Calculated effective hole mass, effective electron mass, band gap and volume per atom for crystals of space group P4mm that contain oxygen

This table collects calculated effective hole mass, effective electron mass, band gap and volume per atom for 6 crystals of space group P4mm that contain oxygen. The method throughout is PBEsol, and the program is VASP.

| crystal | hole mass (mₑ) | electron mass (mₑ) | band gap (eV) | volume per atom (Å³) |
|---|---|---|---|---|
| Ta3SbO10 | 1.538 | 0.9 | 1.39 | 18.7 |
| CaTi3Pb2O9 | 0.673 | 0.7 | 1.78 | 12.2 |
| Cs3TaNb2O9 | 1.596 | 0.5 | 1.54 | 17.7 |
| CaZr3Pb2O9 | 0.833 | 0.5 | 2.54 | 14.3 |
| Ta3NbO10 | 1.516 | 0.4 | 1.25 | 18.8 |
| PbZrO3 | 0.564 | 0.3 | 2.12 | 14.4 |

Broadly, the volume per atom moves against the band gap: a larger band gap mostly goes with a smaller volume per atom. CaZr3Pb2O9 and CaTi3Pb2O9 show an exception. The band gap is larger for CaZr3Pb2O9 (2.54 eV, against 1.78 eV for CaTi3Pb2O9), yet the volume per atom of CaZr3Pb2O9 is larger: 14.3 Å³ against 12.2 Å³.

The largest band gap in the table belongs to CaZr3Pb2O9 (2.54 eV). The smallest band gap belongs to Ta3NbO10 (1.25 eV). The 3 crystals that contain lead have a mean band gap of 2.15 eV. For the others the mean is 1.39 eV. Band gaps calculated with PBEsol are usually smaller than measured ones.